The table lists maximum atomic spin moment and band gap on the k-point mesh for 13 crystals that contain potassium, calculated with r2SCAN in VASP. Structural relaxation preceded these calculations and was done with PBE+U. Zero stands for any gap under 0.1 eV.

| crystal | max. spin moment of an atom (μB) | gap on the k-point mesh (eV) |
|---|---|---|
| KFe4F13 (I-4) | 4.24 | 2.5 |
| K4Zr3V2O12 (P-3m1) | 1.13 | 0.8 |
| RbKMn2F8 (C2/m) | 3.77 | 0.7 |
| RbK2Fe3F9 (P6_3/mmc) | 3.71 | 0.0 |
| Rb2KNiO3 (P2_1/c) | 1.83 | 1.4 |
| K3VGe2O7 (P6_3/mmc) | 1.90 | 0.0 |
| K2V4Fe2O13 (C2/m) | 4.04 | 0.0 |
| KCrAgF6 (Imma) | 2.71 | 0.0 |
| RbK2Ni3F9 (P6_3/mmc) | 1.74 | 3.3 |
| K2VNiF8 (P2/c) | 1.74 | 0.4 |
| K2MnFeF7 (Imma) | 4.57 | 0.7 |
| KCoPtF5 (Imma) | 2.74 | 0.6 |
| K4Na2Mn2O7 (P2_1/c) | 2.60 | 1.2 |

Across these crystals, the maximum atomic spin moment gives no clear indication of the band gap on the k-point mesh. Of the crystals listed, 4 contain iron. Their mean maximum atomic spin moment is 4.14 μB, compared with 2.24 μB for the others.